**Table of band gap, effective hole mass and effective electron mass: crystals that contain scandium**

We calculated the band gap, effective hole mass and effective electron mass of 12 crystals that contain scandium with PBEsol, using CP2K 2026.2. The results are collected in the table. All structures come from a preceding relaxation carried out with PBE.

| crystal | structure | band gap (eV) | hole mass (mₑ) | electron mass (mₑ) |
|---|---|---|---|---|
| YSc3Al2N6 | C2 | 0.435 | 0.4 | 0.30 |
| Y2Sc3GaN6 | Cm | 0.361 | 0.5 | 0.25 |
| ScAl4Ga3N8 | R-3m | 1.681 | 0.7 | 0.30 |
| LaYSc2O6 | R32 | 3.866 | 0.8 | 0.79 |
| ScAl2InN4 | Aem2 | 2.166 | 1.2 | 0.28 |
| Sc2Al3BN6 | P3m1 | 2.169 | 1.3 | 0.68 |
| ScAlBi2O6 | P4/mmm | 0.595 | 1.6 | 0.15 |
| ScAlGa2N4 | P-42m | 2.290 | 1.6 | 0.25 |
| LaScO3 | P3m1 | 3.429 | 1.8 | 0.93 |
| ScNbO4 | Cmmm | 2.019 | 2.1 | 0.83 |
| ScInSi2O7 | C2 | 3.312 | 2.4 | 0.51 |
| ScAlSi2O7 | C2 | 4.473 | 2.5 | 1.39 |

In most cases, the crystals with a larger effective electron mass are also those with a larger band gap. The tendency does not hold for YSc3Al2N6 and ScAlGa2N4. With 0.30 mₑ against 0.25 mₑ, YSc3Al2N6 has the larger effective electron mass, but with 0.435 eV against 2.290 eV, its band gap is smaller. ScNbO4 and ScInSi2O7 form a further exception. Of the two, ScNbO4 has the larger effective electron mass, 0.83 mₑ versus 0.51 mₑ for ScInSi2O7. Its band gap, however, is smaller: 2.019 eV for ScNbO4 and 3.312 eV for ScInSi2O7.

With PBEsol, calculated band gaps usually come out smaller than the measured values.